Using r2SCAN in VASP, we calculated the densities of states near the Fermi level of 8 crystals that contain aluminium, and the results are collected in the table below. The structures used here come from an earlier relaxation with PBE, a different method from the one used for the values. The mean atomic mass needs no calculation of this kind, as it follows from the formula alone.

```
crystal    structure  mean atomic mass (u)  DOS within 0.2 eV of the Fermi level (states/eV per atom)
NbAl6Mo        P-6m2                  43.8                                                       0.61
Sc2AlGa         Cmmm                  46.7                                                       0.50
Al3Ni2Cu3      P-6m2                  48.6                                                       0.47
TaAl         WC type                 104.0                                                       0.44
AlIn3          P-6m2                  92.9                                                       0.44
KLaAl2Ge2       Pmm2                  62.9                                                       0.38
AlCd3         P4/mmm                  91.1                                                       0.38
Al3C2F         P-4m2                  20.7                                                       0.13
```

Plotting the density of states near the Fermi level against the mean atomic mass for these crystals would give a scatter with no clear trend.